Calculated volume per atom and density for crystals that contain carbon

The volume per atom and density shown for these 14 crystals that contain carbon come from revPBE+D3(BJ) calculations run in CP2K 2026.2. The mean atomic mass is not a calculated result but follows from the formula.

```
crystal,volume per atom (Å³),mean atomic mass (u),density (g/cm³)
GePb4C3 (P-4m2),21.97,117,8.86
Ba2Ag2TeC (P-6m2),26.78,105,6.51
Ba2Ag2SeC (P-6m2),24.70,97,6.52
In2TeC (R3m),24.55,92,6.24
Pb2CO2 (I-4m2),16.69,92,9.12
In6Te2C3S (Cm),23.37,84,5.99
In6TeC3S2 (Cm),22.03,76,5.76
GeSn3C2 (P3m1),19.78,75,6.34
Si5Sn2C (Cmm2),19.77,49,4.09
SnC3 (P-6m2),14.70,39,4.37
Si4GeSnC4 (R3m),12.78,35,4.57
KCdCO3F (P-6m2),14.54,33,3.76
KSrCO3F (P-6m2),16.61,29,2.94
CsRbB2C14 (Imm2),14.45,23,2.61
```

Ba2Ag2TeC has the largest volume per atom in the table (26.78 Å³). The smallest belongs to Si4GeSnC4 (12.78 Å³). A larger volume per atom mostly goes with a higher mean atomic mass. In2TeC has a larger volume per atom than GePb4C3 (24.55 Å³ against 21.97 Å³). Its mean atomic mass, at 92 u, is nevertheless lower than the 117 u of GePb4C3. A further exception: In6TeC3S2 has a larger volume per atom than Pb2CO2 (22.03 Å³ against 16.69 Å³), while the mean atomic mass of In6TeC3S2 (76 u) is lower than that of Pb2CO2 (92 u). For the 4 crystals that contain tellurium, the mean volume per atom comes to 24.18 Å³. For the others it comes to 17.60 Å³.